## Computed values for point defects in crystals that contain oxygen: maximum gap near the Fermi level and maximum atomic spin moment

I calculated the maximum gap near the Fermi level and maximum atomic spin moment of 9 point defects in crystals that contain oxygen with PBE, using CP2K, and put the results in the table below.

```
crystal    crystal structure                               defect  max. gap near the Fermi level (eV)  max. spin moment of an atom (μB)
NbFeO4                  Cmmm  Fe-on-Nb antisite, cell of 36 atoms                                 0.3                              4.11
MnAs2O6                P-31m         As vacancy, cell of 26 atoms                                 0.2                              3.18
Ba2ZrSnO6             P4/mmm            V-doped, cell of 40 atoms                                 1.4                              1.06
TaNbB2O8               I-4m2            W-doped, cell of 48 atoms                                 2.2                              0.83
Al3GaO6                   R3           Sn-doped, cell of 40 atoms                                 3.0                              0.65
CaPtB2O6                 R-3                             12.5% Si                                 1.6                              0.59
TiO2                    Pbcn            F-doped, cell of 24 atoms                                 2.4                              0.34
HfGe2SnO8                I-4           Al-doped, cell of 48 atoms                                 2.1                              0.12
NaLiNb2O6                 R3  Nb-on-Li antisite, cell of 40 atoms                                 2.3                              0.00
```

I see a tendency for a larger maximum atomic spin moment to come with a smaller maximum gap near the Fermi level, with a few entries that don't follow it. One case that doesn't fit is Sn-doped Al3GaO6 compared with Al-doped HfGe2SnO8. The maximum atomic spin moment of Sn-doped Al3GaO6 is 0.65 μB and that of Al-doped HfGe2SnO8 is 0.12 μB, but the maximum gap near the Fermi level of Sn-doped Al3GaO6 (3.0 eV) is larger than the 2.1 eV of Al-doped HfGe2SnO8. Likewise, W-doped TaNbB2O8 has a larger maximum atomic spin moment than CaPtB2O6 with 12.5% Si (0.83 μB compared with 0.59 μB), and still its maximum gap near the Fermi level is larger, at 2.2 eV compared with 1.6 eV. The maximum gap near the Fermi level ranges from 0.2 eV for the As vacancy in MnAs2O6 up to 3.0 eV for Sn-doped Al3GaO6.